## Table of density and lattice parameter a, crystals of the CsCl type

For 9 crystals of the CsCl type, the density and lattice parameter a were calculated with MACE-MPA-0 using MACE. The results are collected in the following table.

\begin{tabular}{lrr}
\hline
crystal & density (g/cm³) & a (Å) \\
\hline
GdMn & 7.960 & 3.54 \\
ZrPt & 12.513 & 3.36 \\
AlGa & 4.537 & 3.28 \\
NbPt & 13.722 & 3.27 \\
AuPt & 19.198 & 3.24 \\
TiGa & 6.039 & 3.19 \\
NbV & 7.598 & 3.16 \\
MnZn & 7.276 & 3.02 \\
CoNi & 8.785 & 2.81 \\
\hline
\end{tabular}

No clear relation between the lattice parameter a and the density is apparent in this table.